## Crystals that contain potassium: calculated mean nearest-neighbour distances

For 13 crystals that contain potassium, the table shows the mean nearest-neighbour distances. These were obtained from PET-OMat-S calculations in UPET 0.3.1. The mean atomic mass is not a result of the calculations. It follows from the formula. Some of these crystals exist only on paper. Calculations like these do not show whether they can be made.

| crystal | mean nearest-neighbour distance (Å) | mean atomic mass (u) |
|---|---|---|
| KSrH3 (cubic perovskite) | 2.50 | 25.9 |
| K3FeF6 (Fm-3m) | 2.25 | 28.7 |
| K2Mn2O3 (P2_1/c) | 2.25 | 33.7 |
| KSbF6 (P4_2/mcm) | 2.01 | 34.4 |
| Rb2KGaF6 (Fm-3m) | 2.25 | 39.4 |
| Rb2KAsF6 (Fm-3m) | 2.36 | 39.9 |
| K2AgSbF6 (Fm-3m) | 2.43 | 42.2 |
| K4ZnAsP (R3m) | 2.89 | 46.8 |
| KBeSb (P6_3mc) | 2.79 | 56.6 |
| Cs3KLi2La2Cl12 (P-4m2) | 2.87 | 57.7 |
| KZnAs (P6_3/mmc) | 2.84 | 59.8 |
| K2PtSi2 (P-3m1) | 2.67 | 65.9 |
| KBa2AsBr2 (P-6m2) | 3.34 | 91.4 |

The mean nearest-neighbour distance and the mean atomic mass tend to rise together. Where the mean nearest-neighbour distance is larger, the mean atomic mass is mostly higher too. Compare KSrH3 with Rb2KGaF6. The mean nearest-neighbour distance is larger for KSrH3 (2.50 Å) than for Rb2KGaF6 (2.25 Å). Still, the mean atomic mass of KSrH3 is lower, at 25.9 u against 39.4 u. At the top of the range in mean nearest-neighbour distance stands KBa2AsBr2, with 3.34 Å. At the bottom stands KSbF6, with 2.01 Å.